# Elastic constant C13, density and elastic constant C12 for a set of crystals that contain oxygen

For this exercise I calculated the elastic constant C13, density and elastic constant C12 of 10 crystals that contain oxygen with LDA, running SIESTA, and collected the results in the table below.

| crystal | structure | C13 (GPa) | density (g/cm³) | C12 (GPa) |
|---|---|---|---|---|
| HfO2 | rutile | 172.02 | 9.658 | 219.4 |
| TiO2 | I4_1/amd | 159.37 | 4.000 | 174.4 |
| SrTiO3 | I4/mcm | 127.50 | 5.297 | 101.6 |
| InCuO2 | P6_3/mmc | 117.01 | 6.564 | 88.0 |
| PbO | P4/nmm | 20.19 | 9.666 | 74.7 |
| Mg3ZnO4 | P4/mmm | 100.06 | 4.561 | 69.7 |
| LiYO2 | P6_3/mmc | 50.36 | 3.649 | 65.8 |
| LiNbO3 | R3c | 81.86 | 4.795 | 65.3 |
| YAsO4 | I4_1/amd | 95.27 | 4.930 | 47.2 |
| Na3LiO2 | R-3m | 33.96 | 1.733 | 29.1 |

I see a tendency for elastic constant C13 and elastic constant C12 to go up together, with some exceptions. Among the exceptions I count YAsO4 and PbO. Here the crystal with the higher elastic constant C13, YAsO4 (95.27 GPa against 20.19 GPa), has the lower elastic constant C12 (47.2 GPa against 74.7 GPa). Of all entries, HfO2 has the highest elastic constant C13, at 172.02 GPa, and PbO the lowest, at 20.19 GPa.